## Crystals of space group P4/mmm: calculated minimum optical phonon frequency, elastic constant C11 and elastic constant C44

The table lists the minimum optical phonon frequency, elastic constant C11 and elastic constant C44 of 18 crystals of space group P4/mmm, calculated with r2SCAN in VASP.

```
crystal  min. optical phonon at Γ (cm⁻¹)  C11 (GPa)  C44 (GPa)
TiAl                               280.8      213.2     124.36
HfTiN2                             206.5      530.6     149.54
TiGa                               199.8      215.1     116.82
CoNi                               190.5      452.8     145.82
NiPd                               187.5      296.8     119.08
NiRu                               183.5      408.4     189.78
ZrHfC2                             179.1      481.8     177.57
ZrHfN2                             176.1      486.7     128.11
VIr                                175.7      524.8     153.97
TaRh                               137.2      406.2     114.56
TaPt                               116.0      497.4     160.02
NiPd2Sn                            107.6      238.7      78.46
Mg4GeSn                             95.8      107.4      42.22
CuPd2Sn                             94.6      203.8      62.58
NiPt2Sn                             74.7      294.7      78.57
HfTaGe2                             61.1      231.3      40.60
NiAu2Sn                             13.2      167.8      19.12
Pb2TeS                             -88.8       85.2      16.16
```

- As a tendency, the elastic constant C44 is higher for the crystals with a higher minimum optical phonon frequency.
- TiGa does not follow this tendency: its minimum optical phonon frequency is higher than that of TaPt (199.8 cm⁻¹ compared with 116.0 cm⁻¹), yet its elastic constant C44 is lower (116.82 GPa compared with 160.02 GPa).
- Of the crystals listed, TiAl has the highest minimum optical phonon frequency (280.8 cm⁻¹) and Pb2TeS the lowest (-88.8 cm⁻¹).
- The mean minimum optical phonon frequency is 229.0 cm⁻¹ for the 3 crystals that contain titanium and 113.6 cm⁻¹ for all others.

A negative frequency in this table stands for an imaginary phonon mode, which shows that the structure as listed is not stable.